Calculations with PBE in VASP 6.6.1 provide the formation energy, density and mean nearest-neighbour distance of the 12 crystals of four elements gathered in the table below. The mean atomic mass in the table is not a result of the calculations but follows directly from the chemical formula.

```
crystal      structure  formation energy (eV/atom)  mean atomic mass (u)  density (g/cm³)  mean nearest-neighbour distance (Å)
Ta4Co2WMo       P4/mmm                      -0.108                   140             14.7                                2.737
ZrVWC2             R3m                      -0.400                    70              9.4                                2.141
CdHg3Te2Se2       Cmm2                      -0.260                   141              7.0                                2.756
ScNi6AsP3        P-6m2                      -0.619                    51              6.8                                2.325
ZrVCo2Si2       Pmn2_1                      -0.693                    53              6.5                                2.393
Ba3Zr2SnO9        Cmmm                      -2.935                    57              6.3                                2.276
Zn3Hg3Pb2S8       P3m1                      -0.378                    92              5.8                                2.500
Ge2Sn2TeSe3       Pmmm                      -0.227                    93              5.8                                2.955
AlIn2Sb2N         C2/m                       0.159                    86              5.6                                2.349
Y2Sc3InAs6          Cm                      -1.130                    73              5.4                                2.789
AlGa2Sb2As        Imm2                      -0.217                    81              4.8                                2.603
MgZnAl4O8           Cm                      -2.661                    23              3.8                                1.910
```

A tendency can be seen between the two properties, in that a higher formation energy usually comes with a higher mean atomic mass. Compare AlIn2Sb2N and CdHg3Te2Se2. Although the formation energy of AlIn2Sb2N is higher (0.159 eV/atom against -0.260 eV/atom), its mean atomic mass (86 u) is lower than the 141 u of CdHg3Te2Se2. ScNi6AsP3 and Ba3Zr2SnO9 form another such case. The formation energy of ScNi6AsP3 (-0.619 eV/atom) is higher than that of Ba3Zr2SnO9 (-2.935 eV/atom), and still the mean atomic mass of ScNi6AsP3 is lower, at 51 u compared with 57 u. Among these crystals the formation energy is highest for AlIn2Sb2N, at 0.159 eV/atom, and lowest for Ba3Zr2SnO9, at -2.935 eV/atom. Whether all of these crystals can be made is not something these calculations can tell, and several of them are known only on paper.